# Results for crystals of space group F-43m: formation energy, maximum zone-centre phonon frequency without LO shift, volume per atom and minimum optical phonon frequency

The table lists 10 crystals of space group F-43m with their formation energy, maximum zone-centre phonon frequency without LO shift, volume per atom and minimum optical phonon frequency, all calculated with SevenNet-l3i5 in SevenNet.

```
crystal     formation energy (eV/atom)  max. phonon at Γ, no LO shift (cm⁻¹)  volume per atom (Å³)  min. optical phonon at Γ (cm⁻¹)
MgZnAl4O8                       -2.809                                739.15                   9.8                              194
Fe2CoSn                         -0.018                                202.67                  13.6                              148
Al4CdSnO8                       -2.340                                714.09                  11.3                              130
LiMn4CuS8                       -0.649                                441.64                  16.6                               90
MgZnAgGe                         0.021                                187.72                  18.4                               80
TaMnAlIr                        -0.645                                247.86                  14.5                               68
CuAuPtSn                        -0.134                                136.52                  17.0                               65
NbMnTlCo                         0.249                                187.77                  15.1                               59
Na2InSn                         -0.179                                134.64                  27.3                               45
BaNaLaTeO6                      -2.168                                730.24                  14.2                             -208
```

Of the crystals in the table, NbMnTlCo has the highest formation energy, 0.249 eV/atom, and MgZnAl4O8 the lowest, -2.809 eV/atom. Crystals with a higher formation energy mostly have a lower maximum zone-centre phonon frequency without LO shift, though not in every case. One case against the tendency: NbMnTlCo has a formation energy of 0.249 eV/atom and Na2InSn one of -0.179 eV/atom, but the maximum zone-centre phonon frequency without LO shift of NbMnTlCo (187.77 cm⁻¹) is higher than that of Na2InSn (134.64 cm⁻¹). The mean formation energy is -2.439 eV/atom for the 3 crystals that contain oxygen and -0.194 eV/atom for those that do not. The phonon frequencies below follow the common convention that an imaginary frequency is printed as a negative number. If such a value occurs, the structure is unstable in the form shown.